Table of volume per atom, shear modulus and longitudinal speed of sound for crystals of space group P2_1/c

SevenNet calculations with SevenNet-0 gave the volume per atom, shear modulus and longitudinal speed of sound of the 15 crystals of space group P2_1/c in the table.

```
crystal	volume per atom (Å³)	shear modulus (GPa)	longitudinal speed of sound (km/s)
Ag2Te	23.540	11.09	2.8
CaMgTe4	32.842	6.03	2.9
GeSnN2	16.738	16.05	3.2
Na2CuGe2O6	14.855	17.34	4.1
BiSbO4	15.294	31.60	4.1
Rh2SiGe	14.770	32.60	4.5
SrMgO4	12.368	22.56	5.1
CdGeN2	14.460	41.46	5.2
LuScAl2S6	20.225	29.60	5.3
HfO2	11.631	90.59	5.4
HfTaO4	12.439	58.51	5.4
Sr2HfNbO6	13.724	57.32	5.9
HfMoO4	12.534	62.25	5.9
Na2TaSbO6	11.937	90.07	6.3
TiTaO4	11.543	74.06	6.5
```

A higher longitudinal speed of sound generally goes with a higher shear modulus here, though not in every case. Not every pair fits. Although the longitudinal speed of sound of SrMgO4 is higher than that of BiSbO4 (5.1 km/s, 4.1 km/s), its shear modulus, 22.56 GPa, is lower than the 31.60 GPa of BiSbO4. Although LuScAl2S6 and HfO2 almost match in longitudinal speed of sound, at 5.3 km/s and 5.4 km/s, their shear moduli differ clearly, at 29.60 GPa and 90.59 GPa.